This table holds calculated density of states at the Fermi level and density for 13 crystals that contain gallium. The calculations were done in the unnamed plane-wave code at the PBEsol level.

```
crystal               DOS at the Fermi level (states/eV per atom)  density (g/cm³)
AlGa2AsP4 (P-4m2)                                            0.17             3.57
AlGaC (half-Heusler)                                         0.30             4.45
AlGa2Sb4As (P-4m2)                                           0.15             5.04
GaB3As4 (P3m1)                                               0.12             5.37
GaSn (wurtzite)                                              0.41             5.65
GaInSbN (P3m1)                                               0.24             6.22
La2TiGaO6 (P4/mmm)                                           0.35             6.93
V3Ga (Pm-3n)                                                 2.09             7.02
ZnGa2Ni (P-3m1)                                              0.50             7.08
Ga9Pb (C2)                                                   0.30             7.14
Ga2HgSn (Cm)                                                 0.42             8.71
Gd2GaAu2P (P-6m2)                                            0.61            10.92
Gd2GaAu2Sb (P-6m2)                                           0.42            11.13
```

No crystal in the table exceeds the density of states at the Fermi level of V3Ga, which is 2.09 states/eV per atom, and none falls below that of GaB3As4, which is 0.12 states/eV per atom. If one sorts the crystals by density of states at the Fermi level, the density mostly increases along with it: a higher density of states at the Fermi level tends to come with a higher density. Compare V3Ga with Gd2GaAu2Sb. The density of states at the Fermi level of V3Ga is higher (2.09 states/eV per atom against 0.42 states/eV per atom), while its density is lower (7.02 g/cm³ against 11.13 g/cm³), contrary to the tendency.